SevenNet-0+D3(BJ) calculations performed in SevenNet provide the mean nearest-neighbour distance and density of the 12 crystals of space group Cm collected here. The mean atomic mass is not a result of the calculations but follows directly from the chemical formula. These calculations say nothing about whether all of the crystals can be made, and some exist only on paper.

```
crystal,mean atomic mass (u),mean nearest-neighbour distance (Å),density (g/cm³)
WMoTe4,131.70,2.72,9.0
W2SeS3,90.47,2.42,8.4
ZrTa2HgO8,65.14,2.00,8.1
BiSb3Te6,133.99,3.03,7.0
Al3Tl3TeSe5,101.38,2.49,5.9
ZnCdTe2,108.25,2.69,5.8
GdAl2GaO6,37.69,1.86,5.5
AlGa3O6,33.21,1.84,5.3
AlIn6As6P,85.46,2.56,5.3
Ga3In3Se4S2,77.80,2.50,5.0
GaAlAs2,61.64,2.45,4.5
ZnBe5O6,17.20,1.66,3.7
```

The density ranges from 3.7 g/cm³ for ZnBe5O6 to 9.0 g/cm³ for WMoTe4. A higher density is, for most entries, accompanied by a higher mean atomic mass. This does not apply to every pair. ZrTa2HgO8 has a higher density than ZnCdTe2 (8.1 g/cm³ and 5.8 g/cm³) and nevertheless a lower mean atomic mass (65.14 u and 108.25 u). Compared with ZrTa2HgO8, ZnCdTe2 has heavier atoms and yet a lower density. Its atoms take up more room (31.236 Å³ against 13.437 Å³ per atom), and because density equals mean atomic mass over volume per atom, this fully accounts for the result. A further deviation concerns GdAl2GaO6. Its density is higher than that of Ga3In3Se4S2 (5.5 g/cm³ against 5.0 g/cm³), but its mean atomic mass is nevertheless lower, at 37.69 u compared with 77.80 u for Ga3In3Se4S2. Although the atoms of Ga3In3Se4S2 are heavier, it is the less dense of the two, because they take up more room: a volume per atom of 26.056 Å³ against 11.353 Å³ for GdAl2GaO6. Since density is the mean atomic mass divided by the volume per atom, this accounts for the difference entirely. The 4 crystals that contain gallium have a mean density of 5.1 g/cm³, compared with 6.7 g/cm³ for the others.